### Table of density and longitudinal speed of sound for crystals of space group P-3m1

Below are density and longitudinal speed of sound for 12 crystals of space group P-3m1. Every value is a calculated result. The calculations used PBEsol and were run in Quantum ESPRESSO 7.5.

```
crystal	density (g/cm³)	longitudinal speed of sound (km/s)
KTlCl2	4.22	2.74
Sc3AuRh2	8.70	4.70
Ga3NiRu2	10.10	5.73
Sc3AuPt2	11.24	4.16
Ba3Zn2Cd	5.47	2.91
Zn2Cu3Pd	9.44	4.61
SrGa2H2	5.08	4.74
SrCa2S3	3.08	5.99
GaInCu2O4	6.38	5.65
ScGa2InO6	5.84	7.14
La2S3	4.85	4.32
Sc3Au2Rh	9.70	4.25
```

No clear tendency links the longitudinal speed of sound to the density in these data. For Sc3AuPt2, the density is 11.24 g/cm³. No other crystal in the table reaches this value. At the other end, SrCa2S3 has the lowest density, 3.08 g/cm³.